This section turns to 10 crystals that contain bismuth, whose band gap and volume per atom were computed with PBEsol as implemented in VASP and are listed in the table that follows.

| crystal | structure | band gap (eV) | volume per atom (Å³) |
|---|---|---|---|
| LaSc2BiO6 | R32 | 1.8 | 13.028 |
| AlBiO3 | P-3m1 | 1.4 | 12.423 |
| LiBiS2 | R-3m | 1.3 | 20.769 |
| Li6BiSb | P4/mmm | 0.4 | 17.706 |
| LiZr2BiSe6 | Pmm2 | 0.3 | 28.455 |
| BaCa2Bi2 | Cmc2_1 | 0.0 | 36.286 |
| Lu3NiPt2Bi3 | Imm2 | 0.0 | 22.770 |
| MgTlBi | P4/nmm | 0.0 | 29.536 |
| YRuBi | half-Heusler | 0.0 | 23.680 |
| Lu4Bi3P | Pm-3m | 0.0 | 26.658 |

Broadly speaking, the band gap falls as the volume per atom rises in this set, so that crystals with a larger volume per atom mostly show a smaller band gap. LiZr2BiSe6 runs against this tendency: its volume per atom of 28.455 Å³ is larger than that of Lu3NiPt2Bi3 (22.770 Å³), yet its band gap, 0.3 eV, is larger than the 0.0 eV found for Lu3NiPt2Bi3. The calculations do not indicate whether every crystal listed here can be made, and some of them are so far known only on paper.